## Calculated minimum direct gaps for crystals that contain aluminium

This report covers 11 crystals that contain aluminium. Their minimum direct gaps were obtained from HSEsol calculations carried out with VASP. The crystal structures were relaxed beforehand with PBE+D3(BJ), a different method from the one used for these values. The mean atomic mass is included for reference and is simply worked out from the formula of each crystal.

| crystal | mean atomic mass (u) | minimum direct gap (eV) |
|---|---|---|
| AlGa2InTe4 (P3m1) | 98.96 | 1.1 |
| AlGa2InSe4 (P3m1) | 74.64 | 1.6 |
| Al2TeSe (R3m) | 65.13 | 2.0 |
| Al4Te2SeS (P3m1) | 59.27 | 2.0 |
| Al2PBrCl2 (P2/m) | 39.29 | 2.7 |
| AlIn2B3N6 (P-6) | 31.09 | 3.1 |
| AlBP2 (P-6m2) | 24.93 | 0.6 |
| ScAlO3 (P3m1) | 23.99 | 5.2 |
| AlBN2 (P3m1) | 16.45 | 2.9 |
| AlB5N6 (P-6m2) | 13.76 | 4.0 |
| MgAl2H8 (P-3m1) | 7.85 | 6.1 |

Most crystals with a larger minimum direct gap show a lower mean atomic mass, but this holds as a tendency rather than a rule. An example that breaks the trend is Al2TeSe, which has a larger minimum direct gap than AlBP2 (2.0 eV and 0.6 eV) but a mean atomic mass that is higher (65.13 u and 24.93 u). The largest minimum direct gap belongs to MgAl2H8 (6.1 eV), the smallest minimum direct gap to AlBP2 (0.6 eV).